# Minimum direct gap and mean nearest-neighbour distance computed for sheets that contain tellurium

For 7 sheets that contain tellurium, the minimum direct gap and mean nearest-neighbour distance were calculated at the PBE level using SIESTA 5.4.2. The results are collected in the following table.

```
crystal,minimum direct gap (eV),mean nearest-neighbour distance (Å)
BiSbTeSe2,1.217,2.980
GeSnBi4Te8,1.021,3.095
BaBi2Te4,1.286,3.234
W2TeSe3,1.397,2.608
ZrTeSe,0.754,2.804
ScSbTe2Se,1.242,2.882
YSbTe2Se,1.292,2.965
```

The minimum direct gap is largest for W2TeSe3 and smallest for ZrTeSe, at 1.397 eV and 0.754 eV respectively. Knowing the mean nearest-neighbour distance of a crystal in this table says little about its minimum direct gap.